### Calculated mean nearest-neighbour distance and formation energy of crystals that contain rhodium

Calculated values of mean nearest-neighbour distance and formation energy follow for 10 crystals that contain rhodium. Method: PET-OMAD-S. Program: UPET 0.3.1.

| crystal | structure | mean nearest-neighbour distance (Å) | formation energy (eV/atom) |
|---|---|---|---|
| In2Rh | antifluorite | 2.73 | −0.285 |
| TiInRh2 | Heusler | 2.71 | −0.656 |
| Na4HgRh2Si | R3m | 2.65 | 0.089 |
| RhTe2 | Pnnm | 2.65 | −0.385 |
| Zr2AlRh4Sb | R-3m | 2.63 | −0.835 |
| AlRh2W | P4/mmm | 2.61 | −0.598 |
| Al4CuRh | I422 | 2.54 | −0.446 |
| Cu2Rh | P-3m1 | 2.54 | 0.041 |
| Al4CuRh | P4/mmm | 2.51 | −0.368 |
| YRh3C | Pm-3m | 2.23 | −0.536 |

Of the crystals listed, In2Rh has the largest mean nearest-neighbour distance (2.73 Å). The smallest belongs to YRh3C (2.23 Å). In this set, the formation energy does not follow the mean nearest-neighbour distance in any clear way.